Calculated values of effective electron mass, static permittivity, refractive index and maximum zone-centre phonon frequency without LO shift for 18 crystals that contain oxygen follow. Method: PBEsol. Program: VASP.

```
crystal,structure,electron mass (mₑ),static relative permittivity,long-wavelength refractive index,"max. phonon at Γ, no LO shift (cm⁻¹)"
HfSi2O6,C2,0.54,4.91,1.6,1080.7
TiO2,P6_3/mmc,0.99,6.96,1.8,1002.5
TaAlO4,C2/m,1.20,11.27,2.0,943.1
NaTaO3,Fd-3m,0.57,89.31,2.1,894.0
Al2MoO6,P-31m,1.64,29.91,2.5,830.5
CaAlAsO,P6_3mc,0.31,12.69,2.6,771.6
Sr2LaTaO6,R-3,0.67,41.86,2.1,767.0
Ca2SiO4,I4/mmm,0.61,15.67,1.9,742.6
Ba2ScNbO6,Amm2,1.06,34.28,2.3,735.4
Ba2SrTeO6,R-3,0.47,17.57,2.0,710.3
MgAlInO4,R3m,0.30,8.92,1.9,704.4
Sr2SnO4,I4/mmm,0.35,29.78,2.0,698.3
LuGaIn2O6,P-6m2,0.21,28.61,2.2,680.6
Li2Ga2TeO3,C2,0.34,12.28,2.1,665.0
Sr2BiSbO6,C2/m,0.44,28.95,2.3,662.3
CaBiAsO6,P312,0.41,12.03,2.1,643.9
LiInO2,P4_12_12,0.33,7.85,2.0,622.1
GaIn3O6,R3,0.16,13.78,2.2,607.9
```

Where the effective electron mass is larger, the maximum zone-centre phonon frequency without LO shift is mostly higher as well. Ba2ScNbO6 is an exception: its effective electron mass is larger than that of HfSi2O6 (1.06 mₑ against 0.54 mₑ), yet its maximum zone-centre phonon frequency without LO shift is lower (735.4 cm⁻¹ against 1080.7 cm⁻¹).